**A comparison of mean nearest-neighbour distance and effective hole mass across crystals that contain sulfur**

The table below lists the mean nearest-neighbour distance and effective hole mass of 9 crystals that contain sulfur, all calculated with r2SCAN in VASP.

```
crystal	mean nearest-neighbour distance (Å)	hole mass (mₑ)
GeS2 (P6_222)	2.2343	1.29
Cr2CdS4 (spinel)	2.4346	4.43
In6TeSe2S12 (I4/m)	2.5136	1.59
Na3SbS4 (I-43m)	2.5687	1.00
Sc2GeS4 (Cmme)	2.5755	0.26
NaYbS2 (R-3m)	2.7419	0.54
NaBiS2 (I4_1/amd)	2.8171	0.15
Pb2SeS (P3m1)	2.8976	0.32
CdPb4Te4S (R3m)	3.1245	0.25
```

In most cases, a crystal with a larger mean nearest-neighbour distance than another has a smaller effective hole mass. Not every pair follows this pattern. Although Cr2CdS4 has a larger mean nearest-neighbour distance than GeS2, 2.4346 Å versus 2.2343 Å, its effective hole mass of 4.43 mₑ is larger than that of GeS2, which is 1.29 mₑ.